**Calculated values of density and volume per atom across elemental crystals**

Using BLYP as implemented in the unnamed plane-wave code, we computed the density and volume per atom of 11 elemental crystals. The table below summarizes these values.

| crystal | structure | density (g/cm³) | volume per atom (Å³) |
|---|---|---|---|
| As | diamond | 4.0 | 30.7 |
| Sb | P6/mmm | 6.6 | 30.5 |
| Mg | P6/mmm | 1.7 | 23.9 |
| As | P6_3/mmc | 5.7 | 21.7 |
| As | fcc | 5.8 | 21.4 |
| Ta | fcc | 15.5 | 19.4 |
| Ta | P6/mmm | 15.6 | 19.3 |
| Ir | fcc | 21.0 | 15.2 |
| Ru | P6/mmm | 11.3 | 14.8 |
| Fe | Fmmm | 7.9 | 11.8 |
| Ni | bcc | 8.4 | 11.5 |

Crystals with a higher density tend to have a smaller volume per atom. Compare Ta (fcc) with Fe. The density is higher for Ta (fcc) (15.5 g/cm³ against 7.9 g/cm³), but the volume per atom of Ta (fcc) is larger (19.4 Å³ against 11.8 Å³). In Ta (fcc) the mean atomic mass is 180.9 u, while in Fe it is 55.8 u. This difference accounts for the greater density of Ta (fcc), even though its volume per atom is larger. Of all the entries, Ir reaches the highest density, 21.0 g/cm³, whereas Mg shows the lowest, 1.7 g/cm³.